Calculated maximum atomic spin moment, density of states near the Fermi level and degree of spin polarisation near the Fermi level for crystals that contain fluorine

We calculated the maximum atomic spin moment, density of states near the Fermi level and degree of spin polarisation near the Fermi level of 9 crystals that contain fluorine with PBE, using VASP. The results are shown in the table below. The atomic positions and cell shapes come from an earlier relaxation with PBEsol.

```
crystal,max. spin moment of an atom (μB),DOS within 0.2 eV of the Fermi level (states/eV per atom),degree of spin polarisation (%)
KNaVF6 (F-43m),0.96,0.82,100.00
RbKRhF6 (F-43m),0.68,0.80,99.61
TlCuF4 (R-3m),0.36,0.61,78.54
Ba2Ni2S2OF2 (I4/mmm),0.68,0.53,40.66
Ba2Co2S2OF2 (I4/mmm),2.26,0.46,37.29
Ba2Fe2S2OF2 (I4/mmm),3.31,0.39,32.15
Cu2OF2 (I4_1/amd),0.64,0.21,7.43
Cs2CuF4 (I4/mmm),0.71,0.15,98.85
TiCdH3F3 (Pmmm),0.37,0.12,69.69
```

It is natural to ask whether the maximum atomic spin moment and the density of states near the Fermi level are linked. For the crystals in this table, there is no clear sign that they are. Among these crystals, the maximum atomic spin moment is largest for Ba2Fe2S2OF2, where it reaches 3.31 μB. It is smallest for TlCuF4, at 0.36 μB.